We calculated the density and volume per atom of 14 crystals of space group R-3m that contain selenium. The method was PBE, and the runs were done in VASP. The mean atomic mass is the exception among the columns. It follows from the formula alone.

\begin{tabular}{lrrr}
\hline
crystal & mean atomic mass (u) & density (g/cm³) & volume per atom (Å³) \\
\hline
Li3Se2 & 35.8 & 2.98 & 19.9 \\
Cd2Se3S & 82.3 & 5.35 & 25.5 \\
PtTeSe3 & 111.9 & 7.53 & 24.7 \\
Sc2As3Se3 & 68.9 & 5.25 & 21.8 \\
GeSn2Se3 & 91.2 & 5.29 & 28.6 \\
B6Se & 20.5 & 2.75 & 12.4 \\
InSe & 96.9 & 5.97 & 27.0 \\
Sc2SiSe & 49.2 & 3.95 & 20.7 \\
SbSe5 & 86.1 & 4.81 & 29.8 \\
Sn4Se3 & 101.7 & 5.66 & 29.8 \\
ZnSe2 & 74.4 & 5.91 & 20.9 \\
SbSe & 100.4 & 6.38 & 26.1 \\
Hg2Se & 160.1 & 9.98 & 26.6 \\
Mg2SeS4 & 36.5 & 2.47 & 24.6 \\
\hline
\end{tabular}

Put the mean atomic mass next to the volume per atom. Where the mean atomic mass is higher, the volume per atom is mostly larger as well. Compare PtTeSe3 with SbSe5. The mean atomic mass is 111.9 u for PtTeSe3 and 86.1 u for SbSe5. The volume per atom is 24.7 Å³ for PtTeSe3 and 29.8 Å³ for SbSe5. So here the trend breaks, since the volume per atom of PtTeSe3 is smaller. PBE usually gives volumes slightly larger than measured. So its densities come out slightly too low.